For 11 crystals that contain oxygen I calculated the density and volume per atom with PET-OMAD-S, using UPET, and collected the results in the table below. The mean atomic mass isn't a calculated result. It follows directly from the chemical formula.

\begin{tabular}{lrrrr}
\hline
crystal & structure & density (g/cm³) & volume per atom (Å³) & mean atomic mass (u) \\
\hline
SiO2 & Cmcm & 1.76 & 18.85 & 20.03 \\
SnSiO4 & C2 & 3.22 & 18.10 & 35.13 \\
HfTi3O8 & Pm & 3.58 & 17.37 & 37.51 \\
Ca5CdO6 & Cm & 3.56 & 15.89 & 34.07 \\
Mo2TeSO12 & I4mm & 3.79 & 14.89 & 33.97 \\
Li2TaNbO6 & Amm2 & 4.61 & 13.83 & 38.37 \\
KCuH2O2 & C2 & 2.77 & 13.66 & 22.78 \\
HfNbPb2O6 & Fm-3m & 9.59 & 13.53 & 78.18 \\
W3O & P-31c & 17.62 & 13.37 & 141.88 \\
CrWMoTeO12 & P4 & 5.25 & 12.88 & 40.71 \\
SrTiO3 & P6\_3/mmc & 5.01 & 12.16 & 36.70 \\
\hline
\end{tabular}

Looking down the columns, crystals with a higher density usually show a smaller volume per atom. Compare HfTi3O8 with KCuH2O2. Although HfTi3O8 has the higher density, 3.58 g/cm³ against 2.77 g/cm³, its volume per atom of 17.37 Å³ is larger than that of KCuH2O2, 13.66 Å³. Why is HfTi3O8 denser than KCuH2O2 when its volume per atom is larger? Its atoms are heavier, 37.51 u on average against 22.78 u, and that more than makes up for the extra volume. In this set, SiO2 has the largest volume per atom, 18.85 Å³, and SrTiO3 the smallest, 12.16 Å³.